Drude plasma energy and mean nearest-neighbour distance across a set of crystals of two elements

This update covers 7 crystals of two elements, with the Drude plasma energy and mean nearest-neighbour distance of each calculated with PBE in VASP.

```
crystal  structure  Drude plasma energy (eV)  mean nearest-neighbour distance (Å)
TiOs     CsCl type                      4.37                                2.679
Mg3Ag         Immm                      6.69                                2.863
In3Pd2       P-3m1                      5.43                                2.786
PdRu         P-3m1                      6.04                                2.692
MoH2      fluorite                      7.22                                1.910
ZrV      CsCl type                      5.33                                2.897
NbV      CsCl type                      8.17                                2.740
```

None of the other crystals reaches the Drude plasma energy of NbV, which is 8.17 eV, and none goes below that of TiOs, which is 4.37 eV. Put side by side, the Drude plasma energy and mean nearest-neighbour distance values show no clear pattern.